The following table contains calculated values: the density and mean nearest-neighbour distance of 8 crystals that contain nickel, obtained with PBEsol in VASP. The column with the mean atomic mass requires no calculation, since it is determined by the formula alone.

```
crystal	density (g/cm³)	mean nearest-neighbour distance (Å)	mean atomic mass (u)
Ni3PtTe3Se (P3m1)	9.660	2.5917	104
In4Ni3Sn (P4mm)	8.834	2.7489	94
Ni3Ag3Sn2 (P-4m2)	10.126	2.6604	92
NiPdGe2 (P2_1/m)	8.877	2.3873	78
Fe2NiCu4Pt (Amm2)	10.826	2.5035	77
Ni3Mo2P (P6_3/mmc)	9.464	2.4118	66
VNi4Mo (Pmmn)	9.236	2.5005	64
NiCl3 (R-3c)	3.707	2.2680	41
```

As the mean nearest-neighbour distance increases, the mean atomic mass mostly increases too. Compare VNi4Mo with NiPdGe2. The mean nearest-neighbour distance is larger for VNi4Mo (2.5005 Å, against 2.3873 Å), while the mean atomic mass of VNi4Mo is lower (64 u, against 78 u). The mean nearest-neighbour distance is largest for In4Ni3Sn, at 2.7489 Å, and smallest for NiCl3, at 2.2680 Å.